### Data: mean nearest-neighbour distance and bulk modulus of crystals of space group C2/m

For each of 13 crystals of space group C2/m, the table gives mean nearest-neighbour distance and bulk modulus. These are SevenNet-0 results obtained with SevenNet.

```
crystal	mean nearest-neighbour distance (Å)	bulk modulus (GPa)
Zr2HfN3	2.2712	268.4
Mg2MnB6	1.9070	202.5
AlInCu2O4	1.9114	139.9
ZrHfGe2O8	1.9425	123.5
Cr5W2	2.4912	220.0
WMo2N3	2.1663	364.0
Y6ScInN8	2.3978	156.7
Fe2Sb2O7	1.9530	60.8
Sc8P3I3	2.6867	58.7
Ti3CrN4	2.0887	236.2
ZrHfSi4	2.5698	146.4
Zr3Hf2O10	2.2048	232.1
Zn4SiSnO8	1.9242	156.3
```

Sorting by bulk modulus gives no clear pattern in mean nearest-neighbour distance. The mean bulk modulus is 256.3 GPa among the 4 crystals that contain nitrogen and 148.9 GPa among the others.